A table of volume per atom, minimum direct gap, effective electron mass and formation energy for crystals of four elements

The table lists the volume per atom, minimum direct gap, effective electron mass and formation energy of 9 crystals of four elements. All values were calculated with r2SCAN in VASP.

| crystal | volume per atom (Å³) | minimum direct gap (eV) | electron mass (mₑ) | formation energy (eV/atom) |
|---|---|---|---|---|
| Al2In4Sb3As3 (C2) | 29.599 | 0.588 | 0.046 | −0.3391 |
| Cd5PbSe3S3 (P3m1) | 28.708 | 1.343 | 0.248 | −0.7050 |
| MgZn2BeTe4 (P3m1) | 28.337 | 2.222 | 0.168 | −0.6150 |
| AlGaIn2S6 (P1) | 24.551 | 1.993 | 0.295 | −0.8774 |
| Na2SrSiS4 (I-42m) | 23.371 | 3.564 | 0.507 | −1.4968 |
| Sr2HfTiO6 (Pmm2) | 13.020 | 3.085 | 1.341 | −3.5943 |
| YAlIn2O6 (R3) | 12.049 | 3.073 | 0.326 | −2.6717 |
| YAlGaN3 (Imm2) | 10.957 | 1.984 | 0.223 | −1.0396 |
| MgZnSi2O6 (C2/c) | 10.858 | 4.868 | 0.474 | −2.8119 |

Crystals with a larger volume per atom tend to have a higher formation energy. An exception is Sr2HfTiO6. Its volume per atom of 13.020 Å³ is larger than the 10.957 Å³ of YAlGaN3. Its formation energy of −3.5943 eV/atom is lower than the −1.0396 eV/atom of YAlGaN3. Al2In4Sb3As3 has the largest volume per atom, 29.599 Å³. MgZnSi2O6 has the smallest volume per atom, 10.858 Å³. YAlGaN3 and MgZnSi2O6 nearly match in volume per atom: 10.957 Å³ against 10.858 Å³. In formation energy they do not: −1.0396 eV/atom against −2.8119 eV/atom.